For 17 crystals of two elements, we calculated the elastic constant C44, volume per atom and elastic constant C11 with vdW-DF-cx in SIESTA 5.4.2, and the results are listed in the table. Unlike the other columns, the mean atomic mass needs no calculation, since the formula alone fixes it.

| crystal | mean atomic mass (u) | C44 (GPa) | volume per atom (Å³) | C11 (GPa) |
|---|---|---|---|---|
| GePb (zinc blende) | 139.9 | 20.3 | 32.77 | 55.38 |
| InSe (R3m) | 96.9 | 10.4 | 29.78 | 62.68 |
| MgS (P6_3mc) | 28.2 | 16.8 | 23.42 | 79.05 |
| InP (zinc blende) | 72.9 | 40.6 | 26.11 | 89.87 |
| YIn3 (Cu3Au type) | 108.3 | 32.9 | 24.15 | 97.58 |
| GaS (R-3m) | 50.9 | 12.2 | 21.97 | 102.98 |
| Cd6Mo (Fm-3m) | 110.1 | 57.5 | 21.02 | 115.50 |
| SnTe (rock salt) | 123.2 | 12.9 | 32.23 | 130.37 |
| Rh2Bi (antifluorite) | 138.3 | 29.3 | 19.89 | 172.95 |
| Sn3N4 (Fd-3m) | 58.9 | 121.1 | 13.81 | 228.41 |
| TiO2 (rutile) | 26.6 | 121.3 | 10.45 | 259.20 |
| YPt3 (Cu3Au type) | 168.5 | 107.5 | 16.94 | 278.13 |
| VRu (CsCl type) | 76.0 | 107.0 | 13.28 | 333.71 |
| ZrO2 (P4_2/nmc) | 41.1 | 42.8 | 11.22 | 372.12 |
| CuIr (WC type) | 127.9 | 53.5 | 13.18 | 455.98 |
| NbIr3 (Cu3Au type) | 167.4 | 274.5 | 14.73 | 567.72 |
| TaIr3 (Cu3Au type) | 189.4 | 282.0 | 14.75 | 579.76 |

The elastic constant C11 runs from 55.38 GPa for GePb up to 579.76 GPa for TaIr3. Compare volume per atom and elastic constant C11 and you find that the larger the volume per atom, the lower the elastic constant C11, in most but not all cases. A counterexample is TaIr3, which has a larger volume per atom than TiO2 (14.75 Å³ against 10.45 Å³) and still an elastic constant C11 that is higher (579.76 GPa against 259.20 GPa). Another pair that goes against the trend is SnTe and MgS. The volume per atom of SnTe is larger, 32.23 Å³ versus 23.42 Å³, but its elastic constant C11 of 130.37 GPa is higher than the 79.05 GPa of MgS. The mean elastic constant C11 is 534.49 GPa for the 3 crystals that contain iridium and 169.85 GPa for all the others.